Here are 7 crystals that contain sulfur, and for each one we've got the transverse speed of sound and mean nearest-neighbour distance, computed with PET-MAD-S 1.6 using UPET 0.3.1.

```
crystal	structure	transverse speed of sound (km/s)	mean nearest-neighbour distance (Å)
Ga2CdS4	Ama2	2.3	2.304
NbCu3S4	P-43m	2.6	2.327
MgCdHgS3	P3m1	1.8	2.504
Zn2AlAgSe3S	Cm	2.2	2.371
Cd3HgTe2S2	P3m1	1.4	2.628
Ru2SnSeS2	Pc	3.4	2.378
Ga4Te2Se3S	Cm	2.0	2.416
```

Crystals with a higher transverse speed of sound mostly have a smaller mean nearest-neighbour distance. It doesn't hold for Ru2SnSeS2 compared with Ga2CdS4. Its transverse speed of sound is higher (3.4 km/s against 2.3 km/s), yet its mean nearest-neighbour distance, at 2.378 Å, is larger than that of Ga2CdS4, at 2.304 Å. The highest transverse speed of sound in the table belongs to Ru2SnSeS2, at 3.4 km/s, and the lowest to Cd3HgTe2S2, at 1.4 km/s. If you split off the 3 crystals that contain cadmium, their average transverse speed of sound is 1.8 km/s, compared with 2.5 km/s for the others.